Calculated volume per atom and formation energy of crystals of space group P2_13

Listed here are volume per atom and formation energy for 12 crystals of space group P2_13. The values were obtained from calculations with PET-MAD-S 1.6 in UPET 0.3.1.

```
crystal  volume per atom (Å³)  formation energy (eV/atom)
OsSi                     13.4                       -0.36
AlPt                     14.5                       -1.11
GaPt                     14.9                       -0.67
GaMo                     15.2                        0.02
MoGe                     15.4                       -0.09
MgPt                     16.0                       -0.75
MoSn                     18.6                        0.31
PdSbSe                   21.8                       -0.44
GaHg                     22.2                        0.19
ZrSb                     23.0                       -0.82
BaPtSi                   24.9                       -1.09
BaPtSn                   30.5                       -0.96
```

The largest volume per atom in the table is found for BaPtSn (30.5 Å³), the smallest for OsSi (13.4 Å³). Within this set, the volume per atom and the formation energy vary without a clear connection. A similar volume per atom, 21.8 Å³ for PdSbSe and 22.2 Å³ for GaHg, is accompanied by a clearly different formation energy: -0.44 eV/atom and 0.19 eV/atom respectively.